Computed Poisson's ratio, mean nearest-neighbour distance and elastic constant C33 across crystals of space group I-4

Calculated Poisson's ratio, mean nearest-neighbour distance and elastic constant C33 are given for 8 crystals of space group I-4, using SevenNet-l3i5 as implemented in SevenNet.

| crystal | Poisson's ratio | mean nearest-neighbour distance (Å) | C33 (GPa) |
|---|---|---|---|
| CdHg4Te4Se | 0.35 | 2.809 | 44 |
| MgHg4Te4Se | 0.35 | 2.784 | 45 |
| AlInCu2Te4 | 0.32 | 2.639 | 60 |
| AlAg2BSe4 | 0.37 | 2.283 | 65 |
| BaSrTiSnO6 | 0.27 | 2.154 | 261 |
| SrCaW2O8 | 0.32 | 1.946 | 95 |
| SrCaWMoO8 | 0.32 | 1.937 | 96 |
| ZrHfTiGeO8 | 0.41 | 1.882 | 277 |

Among all entries, CdHg4Te4Se has the largest mean nearest-neighbour distance at 2.809 Å, while ZrHfTiGeO8 has the smallest at 1.882 Å. A higher elastic constant C33 mostly goes with a smaller mean nearest-neighbour distance, though not in every case. An exception is BaSrTiSnO6, whose elastic constant C33 of 261 GPa exceeds that of SrCaW2O8 (95 GPa), yet whose mean nearest-neighbour distance (2.154 Å) is larger than that of SrCaW2O8 (1.946 Å).